This table covers 11 films with (11-20) faces. It gives their band gap, electron affinity and ionisation energy, calculated with PBEsol. The program was VASP.

\begin{tabular}{lrrrrr}
\hline
crystal & crystal structure & film & band gap (eV) & electron affinity (eV) & ionisation energy (eV) \\
\hline
CdO(11-20) & wurtzite & 5.4 Å & 0.88 & 5.0 & 5.8 \\
CdHg4S5(11-20) & R3m & 8.3 Å & 0.87 & 4.7 & 5.6 \\
GaP(11-20) & wurtzite & 5.7 Å & 1.03 & 4.6 & 5.7 \\
Ga4Sb2AsP(11-20) & – & 8 Å, P at the surface & 0.78 & 4.0 & 4.8 \\
Al2SbAs(11-20) & P3m1 & 4.2 Å & 1.65 & 3.8 & 5.5 \\
LiInAsCl(11-20) & R3m & 8.4 Å & 1.58 & 3.6 & 5.2 \\
Ge(11-20) & R-3 & 7.4 Å, H-capped & 1.02 & 3.5 & 4.6 \\
Si5Sn(11-20) & P3m1 & 5.9 Å, H-capped & 1.38 & 3.4 & 4.8 \\
MgPbSeS(11-20) & R3m & 8.0 Å & 1.73 & 3.3 & 5.1 \\
MgSiN2(11-20) & R3m & 9.2 Å & 1.57 & 3.2 & 4.7 \\
CaMgTe2(11-20) & P3m1 & 4.7 Å & 2.54 & 3.0 & 5.5 \\
\hline
\end{tabular}

The electron affinity ranges from 3.0 eV for CaMgTe2(11-20) to 5.0 eV for CdO(11-20). In most cases a larger band gap goes with a smaller electron affinity. This is a tendency, not a law.

Compare Al2SbAs(11-20) and Si5Sn(11-20). The band gap of Al2SbAs(11-20) is larger: 1.65 eV against 1.38 eV. But its electron affinity is larger: 3.8 eV against 3.4 eV. A close band gap does not imply a close electron affinity. For GaP(11-20) the values are 1.03 eV and 4.6 eV. For Ge(11-20) they are 1.02 eV and 3.5 eV. Split the table. The 3 crystals that contain magnesium average 3.2 eV in electron affinity. The others average 4.1 eV.